Listed here are 12 point defects in crystals that contain gallium with their distance to the site's neighbours, change in volume per atom and maximum gap near the Fermi level, as calculated with r2SCAN in GPAW 26.7.0.

| crystal | crystal structure | defect | mean distance to neighbours (Å) | change in volume (%) | max. gap near the Fermi level (eV) |
|---|---|---|---|---|---|
| GaAlN2 | P3m1 | In-doped, cell of 36 atoms | 2.10 | 1.7 | 3.088 |
| Al2GaF9 | Cmmm | Cl-doped, cell of 24 atoms | 2.18 | 4.3 | 5.059 |
| Al3Ga4As7 | Cm | Be-doped, cell of 28 atoms | 2.29 | -1.9 | 1.627 |
| Al3Ga3PN5 | P1 | 20% S | 2.37 | 10.9 | 2.010 |
| GaBP2 | R3m | 14.3% Cd | 2.41 | 0.8 | 0.539 |
| AlGa4As2P3 | Imm2 | 12.5% Ge | 2.44 | 0.7 | 1.078 |
| Al2GaAs3 | P3m1 | S-doped, cell of 24 atoms | 2.47 | -0.3 | 1.176 |
| Ga2CdS4 | spinel | 12.5% Sb | 2.60 | 1.3 | 0.740 |
| Al3Ga3As4P2 | P3m1 | Sn-doped, cell of 36 atoms | 2.61 | 1.7 | 1.309 |
| Al2GaIn2Sb5 | Imm2 | 10% Sn | 2.66 | 0.1 | 0.756 |
| AlGa2InAs4 | Pm | Pb-doped, cell of 32 atoms | 2.75 | 2.9 | 0.397 |
| GaAgTe2 | I-42d | 25% Hg | 2.81 | 2.0 | 0.570 |

No crystal here exceeds the change in volume per atom of Al3Ga3PN5 with 20% S, which is 10.9 %, and none falls below that of Be-doped Al3Ga4As7, which is -1.9 %. Knowing the change in volume per atom of a crystal in this table tells little about its maximum gap near the Fermi level.